Using PET-OMAD-S within UPET, we calculated the density, formation energy and volume per atom of 10 crystals of space group Pm. The results are collected in the table. Values of the mean atomic mass follow from the formula of each crystal and are not calculation results.

```
crystal,density (g/cm³),formation energy (eV/atom),mean atomic mass (u),volume per atom (Å³)
AlGa6InP8,4.03,-0.387,50.5,20.78
TaNb3Se6,7.92,-0.879,93.3,19.56
Hf2SiN4,7.34,-1.318,63.0,14.26
Hf3SiGe2N8,6.94,-0.985,58.6,14.02
Zr2SiN4,4.35,-1.239,38.1,14.54
Zn3In2Si3N8,5.58,-0.499,38.9,11.56
Al2Ga2P3N,3.51,-0.411,37.5,17.77
Al5GaSb6,4.46,-0.117,77.9,29.04
Si12Ge3C,3.09,0.099,35.4,19.02
InAlN2,6.74,-0.467,42.5,10.46
```

Of all entries, Si12Ge3C shows the highest formation energy, 0.099 eV/atom, whereas the formation energy of Hf2SiN4, -1.318 eV/atom, is the lowest. The density generally runs counter to the formation energy, being lower in crystals whose formation energy is higher. One departure from the trend concerns InAlN2 and Zr2SiN4: the formation energy of InAlN2 is higher (-0.467 eV/atom versus -1.239 eV/atom), yet its density (6.74 g/cm³) is higher than that of Zr2SiN4 (4.35 g/cm³). Another deviation is found for Al5GaSb6 relative to Al2Ga2P3N. Despite a higher formation energy (-0.117 eV/atom versus -0.411 eV/atom), Al5GaSb6 has a density of 4.46 g/cm³, which is higher than the 3.51 g/cm³ obtained for Al2Ga2P3N. Crystals that contain nitrogen, 6 in number, show a mean formation energy of -0.820 eV/atom, whereas the others show a mean of -0.321 eV/atom.